## Volume per atom, isotopically pure lattice thermal conductivity at 300 K and formation energy across a set of crystals of space group R-3m

Here are the volume per atom, isotopically pure lattice thermal conductivity at 300 K and formation energy I got for 8 crystals of space group R-3m. All values were calculated in UPET 0.3.1 with PET-OMat-S+D3(BJ).

```json
[
  {"crystal": "ZnSiN2", "volume per atom (Å³)": 8.6, "lattice thermal conductivity at 300 K, single isotopes (W/(m K))": 13.3, "formation energy (eV/atom)": -0.53},
  {"crystal": "B6As", "volume per atom (Å³)": 9.1, "lattice thermal conductivity at 300 K, single isotopes (W/(m K))": 128.7, "formation energy (eV/atom)": -0.14},
  {"crystal": "InAlN2", "volume per atom (Å³)": 10.4, "lattice thermal conductivity at 300 K, single isotopes (W/(m K))": 8.4, "formation energy (eV/atom)": -0.50},
  {"crystal": "ScInN2", "volume per atom (Å³)": 12.0, "lattice thermal conductivity at 300 K, single isotopes (W/(m K))": 9.7, "formation energy (eV/atom)": -0.97},
  {"crystal": "Mg2PI", "volume per atom (Å³)": 22.7, "lattice thermal conductivity at 300 K, single isotopes (W/(m K))": 2.6, "formation energy (eV/atom)": -0.90},
  {"crystal": "CdCl2", "volume per atom (Å³)": 25.2, "lattice thermal conductivity at 300 K, single isotopes (W/(m K))": 2.5, "formation energy (eV/atom)": -1.35},
  {"crystal": "CdBr2", "volume per atom (Å³)": 29.2, "lattice thermal conductivity at 300 K, single isotopes (W/(m K))": 1.7, "formation energy (eV/atom)": -1.12},
  {"crystal": "Sr2PI", "volume per atom (Å³)": 33.5, "lattice thermal conductivity at 300 K, single isotopes (W/(m K))": 2.4, "formation energy (eV/atom)": -1.59}
]
```

In terms of isotopically pure lattice thermal conductivity at 300 K, B6As was at the top with 128.7 W/(m K) and CdBr2 at the bottom with 1.7 W/(m K). There was a general tendency for a higher isotopically pure lattice thermal conductivity at 300 K to go with a smaller volume per atom. One exception was B6As: its isotopically pure lattice thermal conductivity at 300 K was higher than that of ZnSiN2 (128.7 W/(m K) against 13.3 W/(m K)), yet its volume per atom was larger (9.1 Å³ against 8.6 Å³).